For 19 gallium-doped crystals, the distance to the site's neighbours and change in volume per atom were calculated with rev-vdW-DF2 in VASP 6.6.1 and collected in the table below.

```
crystal	crystal structure	defect	mean distance to neighbours (Å)	change in volume (%)
FeI2	CdI2 type	Ga-doped, cell of 24 atoms	2.86	1.51
NbWTe2S2	P-6m2	Ga-doped, cell of 24 atoms	2.83	1.39
Pt2Se3S	Pm	Ga-doped, cell of 24 atoms	2.56	0.67
MgIn2Se4	R-3m	Ga-doped, cell of 28 atoms	2.71	0.49
PtGeSb2Te5	P3m1	Ga-doped, cell of 36 atoms	3.01	0.19
TaMoO4	P-6m2	Ga-doped, cell of 24 atoms	2.08	0.16
GeSiC2	Amm2	Ga-doped, cell of 32 atoms	1.91	0.08
Sc2Ge2Te5	P-3m1	Ga-doped, cell of 36 atoms	3.00	-0.38
TaWTe4	P-6m2	Ga-doped, cell of 24 atoms	2.82	-0.38
GeSb2Te4	R3m	Ga-doped, cell of 28 atoms	2.84	-0.51
GeSb2Se4	R3m	Ga-doped, cell of 28 atoms	2.59	-0.54
Ge2Sb2Te5	P-3m1	Ga-doped, cell of 36 atoms	3.01	-0.82
SnCl2	Pnma	Ga-doped, cell of 24 atoms	2.87	-0.85
PtSeS	P-3m1	Ga-doped, cell of 24 atoms	2.54	-0.88
ZrSe2	CdI2 type	Ga-doped, cell of 27 atoms	2.65	-1.46
HfSnSe4	P-3m1	Ga-doped, cell of 24 atoms	2.66	-2.02
PtSnSe4	P-3m1	Ga-doped, cell of 24 atoms	2.64	-3.27
HgS	P3_221	Ga-doped, cell of 24 atoms	2.30	-3.73
GeSnSe4	P-3m1	Ga-doped, cell of 24 atoms	2.63	-3.81
```

Of all entries, Ga-doped FeI2 had the largest change in volume per atom, at 1.51 %, and Ga-doped GeSnSe4 the smallest, at -3.81 %. Across these crystals, the change in volume per atom and the distance to the site's neighbours varied without any clear relation to each other.